Here we have 7 crystals of space group P-42m. Their band gap and volume per atom were computed with PBE, using VASP 6.6.1. The mean atomic mass in the table is not a calculated result: it follows directly from the chemical formula.

| crystal | mean atomic mass (u) | band gap (eV) | volume per atom (Å³) |
|---|---|---|---|
| Al2HgS4 | 55 | 1.45 | 23.23 |
| CdPtPb | 172 | 0.00 | 24.29 |
| Al2GaInP4 | 45 | 1.44 | 22.13 |
| In2HgS4 | 80 | 1.05 | 27.02 |
| Cu2AuAsSe4 | 89 | 0.00 | 23.68 |
| Ga2HgS4 | 67 | 1.18 | 23.60 |
| Cu2HgI4 | 119 | 0.28 | 35.04 |

If you compare crystals two at a time, the one with the higher mean atomic mass mostly has the smaller band gap. Look at Al2HgS4 and Al2GaInP4 to see that the rule is not strict: Al2HgS4 has a higher mean atomic mass (55 u against 45 u), but a larger band gap (1.45 eV against 1.44 eV). Here the band gap decreases step by step as one element moves down its group: Al2HgS4 1.45 eV, Ga2HgS4 1.18 eV, In2HgS4 1.05 eV. If we split the table, the 3 crystals that contain sulfur average 1.23 eV in band gap, the remaining ones 0.43 eV.

With PBE, volumes usually come out a little too large, so densities come out a little too low.